**Crystals that contain zinc: formation energy, volume per atom and net spin moment per atom**

Listed in this table are 12 crystals that contain zinc, together with their formation energy, volume per atom and net spin moment per atom. All values were calculated with PBE+U using VASP 6.6.1.

\begin{tabular}{lrrrr}
\hline
crystal & structure & formation energy (eV/atom) & volume per atom (Å³) & net moment per atom (μB) \\
\hline
Ca9EuZn5As10 & Cm & -0.982 & 24.0 & 0.28 \\
Rb2Zn4Ni2O7 & P4\_2/mnm & -1.486 & 13.8 & 0.00 \\
Zn4FeCo3O8 & Cm & -1.550 & 12.4 & 0.44 \\
Rb2Zn2CoO4 & C2/c & -1.564 & 16.3 & 0.00 \\
Zn2Fe3NiO8 & R-3m & -1.620 & 10.9 & 1.14 \\
ZnCr3Fe8O16 & P-4m2 & -1.727 & 11.3 & 1.00 \\
Zn3InFeO6 & Cm & -1.808 & 12.4 & 0.00 \\
Mn9Zn2CuO16 & C2 & -1.915 & 11.4 & 0.14 \\
Zn2CrGaO5 & P6\_3/mmc & -2.053 & 11.4 & 0.33 \\
Li4Mn3ZnO8 & C2/m & -2.081 & 9.4 & 0.69 \\
LiZn2Cr3O8 & R-3m & -2.090 & 10.5 & 0.50 \\
Gd2TiZnO6 & P2\_1/c & -3.360 & 12.0 & 1.40 \\
\hline
\end{tabular}

Taken as a whole, the table shows a higher formation energy for crystals whose volume per atom is larger. The tendency does not hold for Gd2TiZnO6 and Zn2Fe3NiO8. With a volume per atom of 12.0 Å³, Gd2TiZnO6 lies above Zn2Fe3NiO8 at 10.9 Å³, yet the formation energy of Gd2TiZnO6 is lower, with -3.360 eV/atom against -1.620 eV/atom. At the upper end of the range in volume per atom stands Ca9EuZn5As10, with 24.0 Å³. At the lower end stands Li4Mn3ZnO8, with 9.4 Å³.